Calculated mean nearest-neighbour distance and lattice parameter b of crystals of space group P2_1/m that contain selenium

For 10 crystals of space group P2_1/m that contain selenium we calculated the mean nearest-neighbour distance and lattice parameter b with r2SCAN+rVV10, using VASP. The results are collected in the table below.

| crystal | mean nearest-neighbour distance (Å) | b (Å) |
|---|---|---|
| Pb2TeSe | 3.1127 | 4.47 |
| Sn2TeSe | 2.8353 | 4.28 |
| In6Se7 | 2.7224 | 4.08 |
| Ge2TeSe | 2.6289 | 3.98 |
| GeSnSeS | 2.5222 | 3.90 |
| Al6Se7 | 2.5195 | 3.79 |
| ZrSe3 | 2.5435 | 3.77 |
| WMoTe3Se | 2.6298 | 3.49 |
| WMoSe4 | 2.5392 | 3.30 |
| W2Se3S | 2.4669 | 3.26 |

Values of the lattice parameter b range from 3.26 Å for W2Se3S to 4.47 Å for Pb2TeSe. The lattice parameter b and the mean nearest-neighbour distance broadly increase together across the table. The comparison of GeSnSeS with WMoTe3Se runs counter to this trend. Although GeSnSeS has the larger lattice parameter b of the two (3.90 Å against 3.49 Å), its mean nearest-neighbour distance is smaller (2.5222 Å against 2.6298 Å). Averaged over the 3 crystals that contain tungsten, the lattice parameter b is 3.35 Å. For the other crystals the mean is 4.04 Å.